**Films with (001) faces: maximum atomic spin moment and work function**

The table below lists maximum atomic spin moment and work function for 6 films with (001) faces, all calculated with PBEsol in GPAW 26.7.0.

<table>
<tr><th>crystal</th><th>crystal structure</th><th>film</th><th>max. spin moment of an atom (μB)</th><th>work function (eV)</th></tr>
<tr><td>MnFeCo(001)</td><td>–</td><td>12 Å, Mn at the surface</td><td>2.388</td><td>4.91</td></tr>
<tr><td>Fe3NiPt(001)</td><td>–</td><td>13 Å, Pt at the surface</td><td>2.724</td><td>5.16</td></tr>
<tr><td>FeCo(001)</td><td>Cmme</td><td>7.9 Å</td><td>2.559</td><td>4.97</td></tr>
<tr><td>FeCo3(001)</td><td>P2/m</td><td>8.1 Å</td><td>2.629</td><td>5.23</td></tr>
<tr><td>Co2PtSi(001)</td><td>–</td><td>9 Å, Si at the surface</td><td>1.179</td><td>5.07</td></tr>
<tr><td>MnS2(001)</td><td>Fd-3m</td><td>7.0 Å</td><td>2.664</td><td>5.44</td></tr>
</table>

Between Co2PtSi(001), at 1.179 μB, and Fe3NiPt(001), at 2.724 μB, lie all other maximum atomic spin moments of the table. The work function and the maximum atomic spin moment mostly rise together in this table. Compared with Fe3NiPt(001), FeCo3(001) has a larger work function, 5.23 eV against 5.16 eV. Even so, its maximum atomic spin moment of 2.629 μB is smaller than that of Fe3NiPt(001), 2.724 μB.